**Calculated band gaps for crystals of space group P4mm**

Using VASP, the band gaps of the 8 crystals of space group P4mm collected in this table were computed with r2SCAN+rVV10. Prior to computing the properties, each structure was relaxed with r2SCAN. Mean atomic masses were obtained from the formulas and are not outputs of the calculations.

| crystal | mean atomic mass (u) | band gap (eV) |
|---|---|---|
| Cu3Ag3Sn2 | 94 | 0.00 |
| AlRhRuMo | 82 | 0.00 |
| NbAlRhRu | 81 | 0.00 |
| Ca4ZnBi | 72 | 0.00 |
| SrCaHf2O6 | 58 | 4.25 |
| ZrSnO3 | 52 | 1.55 |
| SrCaZr2O6 | 41 | 3.81 |
| SrCaTi2O6 | 32 | 2.25 |

In SrCaTi2O6 2.25 eV, SrCaZr2O6 3.81 eV, SrCaHf2O6 4.25 eV, only one element changes, moving down its group, and the band gap goes up with each step. There is a general tendency for the band gap to be smaller where the mean atomic mass is higher. Compared with SrCaTi2O6, SrCaHf2O6 has a higher mean atomic mass (58 u vs. 32 u) and still a larger band gap (4.25 eV vs. 2.25 eV), contrary to the trend. Averaged over the 3 entries that contain strontium, the band gap is 3.44 eV, whereas the remaining crystals average 0.31 eV.